Calculated formation energy and maximum zone-centre phonon frequency without LO shift for crystals that contain boron

For 9 crystals that contain boron, the formation energy and maximum zone-centre phonon frequency without LO shift were calculated with MACE-MPA-0, using MACE 0.3.16. The results are collected in the table that follows.

```
crystal     structure  formation energy (eV/atom)  max. phonon at Γ, no LO shift (cm⁻¹)
YSc4BN6          P3m1                      -1.312                                  1082
Ta3V3B8            Cm                      -0.788                                   798
Al2B4PN5         P3m1                      -0.681                                  1125
ScCrB4           Pmmm                      -0.628                                   952
TaAlB4           Pmmm                      -0.346                                   815
Al4B4As3N5       P3m1                      -0.330                                  1058
GaBP2             R3m                      -0.116                                   550
B3SbAsP          P3m1                       0.110                                   585
AgGeB4           Pmmm                       0.536                                   519
```

The table points to an inverse tendency: the maximum zone-centre phonon frequency without LO shift mostly declines as the formation energy grows. One departure from the rule concerns Al4B4As3N5 and Ta3V3B8. Although Al4B4As3N5 has the higher formation energy (-0.330 eV/atom, compared with -0.788 eV/atom), its maximum zone-centre phonon frequency without LO shift of 1058 cm⁻¹ is higher than the 798 cm⁻¹ of Ta3V3B8.

It should be kept in mind that such calculations say nothing about whether every one of these crystals can be synthesised. Some are known only as theoretical structures.